For 12 films that contain magnesium, the electron affinity and band gap were calculated with HSEsol using VASP 6.6.1 and are given below. The geometries were taken from an earlier relaxation with r2SCAN.

| crystal | crystal structure | film | electron affinity (eV) | band gap (eV) |
|---|---|---|---|---|
| MgZn4S5(11-20) | R3m | 7.8 Å | 3.1 | 3.80 |
| MgCdS2(11-20) | R3m | 8.1 Å | 3.6 | 3.38 |
| MgZnO2(001) | I4_1/amd | 10.6 Å | 2.6 | 2.95 |
| MgCdSe2(11-20) | R-3m | 7.9 Å | 4.3 | 1.36 |
| MgTe(001) | rock salt | 11.9 Å | 4.2 | 1.38 |
| MgV2O6(010) | C2/m | 3.5 Å | 4.5 | 4.11 |
| MgZn3CdSe5(100) | Imm2 | 4.1 Å | 3.3 | 3.13 |
| MgSiAs2(110) | I-42d | 4.2 Å | 4.1 | 1.79 |
| MgZn2CdO4(010) | Amm2 | 8.0 Å | 5.0 | 0.65 |
| Mg2Ge(311) | antifluorite | 17.3 Å | 3.7 | 0.35 |
| MgSb2O6(100) | P4_2/mnm | 9.4 Å | 6.1 | 3.36 |
| MgZnSe2(10-10) | R-3m | 5.5 Å | 3.8 | 1.86 |

Values of electron affinity extend from 2.6 eV, calculated for MgZnO2(001), up to 6.1 eV, calculated for MgSb2O6(100). No consistent connection is found here between band gap and electron affinity.